# Calculated density of states near the Fermi level, maximum shift of a host atom and outward shift of the neighbours for point defects in crystals that contain germanium

Entries: 9 point defects in crystals that contain germanium. Columns: density of states near the Fermi level, maximum shift of a host atom and outward shift of the neighbours, as calculated with PBEsol in the unnamed code.

```
crystal	crystal structure	defect	DOS within 0.4 eV of the Fermi level (states/eV per atom)	max. shift of a host atom (Å)	mean outward shift of neighbours (Å)
Fe6Ge2B	P-62m	Ge vacancy, cell of 26 atoms	0.7	0.1	-0.062
NiPd2RuGe2	P-4m2	Ge vacancy, cell of 23 atoms	0.7	0.5	-0.065
Ti8Si7Ge	C2/m	Si vacancy (site 1 of 5), cell of 31 atoms	0.7	0.1	-0.013
RhGe	Pnma	Rh-on-Ge antisite, cell of 32 atoms	0.5	0.2	0.044
TiSiGe	P2/c	Ti-on-Si antisite, cell of 24 atoms	0.5	0.1	0.029
Pd5GeSn	P4/mmm	Pd-on-Sn antisite, cell of 28 atoms	0.4	0.0	-0.021
ZrPtGe2	Pmn2_1	Pt-on-Ge antisite (9-fold site), cell of 32 atoms	0.4	0.3	-0.024
CoPt3Si2Ge2	Pm	Pt-on-Co antisite, cell of 32 atoms	0.3	0.2	0.077
Si4Ge3Sn4C5	Pm	Ge-on-Si antisite (site 2 of 4), cell of 32 atoms	0.2	0.1	0.082
```

Crystals with a larger outward shift of the neighbours mostly have a lower density of states near the Fermi level. The comparison between the Si vacancy in Ti8Si7Ge and the Pt-on-Ge antisite in ZrPtGe2 breaks the pattern. The outward shift of the neighbours is -0.013 Å for the Si vacancy in Ti8Si7Ge and -0.024 Å for the Pt-on-Ge antisite in ZrPtGe2, but the density of states near the Fermi level of the Si vacancy in Ti8Si7Ge, 0.7 states/eV per atom, is higher than the 0.4 states/eV per atom found for the Pt-on-Ge antisite in ZrPtGe2.